## Calculated minimum direct gap, formation energy and effective electron mass of crystals of four elements

For 6 crystals of four elements, the minimum direct gap, formation energy and effective electron mass were calculated with PBEsol, using VASP, and the results are collected in the following table.

```
crystal      structure  minimum direct gap (eV)  formation energy (eV/atom)  electron mass (mₑ)
Na6AlGaF12        R-3m                    5.654                     -2.8953                0.58
RbSn2As3O12        R-3                    2.568                     -1.5186                0.42
Y2AlGaN4            Cm                    1.373                     -1.1381                0.20
Cu6HS2Cl            C2                    0.840                     -0.1343                0.35
VInGeC             R3m                    0.579                      0.6950                0.85
B5SbAs2P2         Imm2                    0.308                     -0.0364                0.34
```

A tendency can be seen in the table: where the minimum direct gap is larger, the formation energy is usually lower. If VInGeC is compared with B5SbAs2P2, the tendency is seen to be reversed. The minimum direct gap of VInGeC (0.579 eV) is larger than that of B5SbAs2P2 (0.308 eV), whereas its formation energy (0.6950 eV/atom) is higher than that of B5SbAs2P2 (-0.0364 eV/atom). The formation energy ranges from -2.8953 eV/atom for Na6AlGaF12 to 0.6950 eV/atom for VInGeC.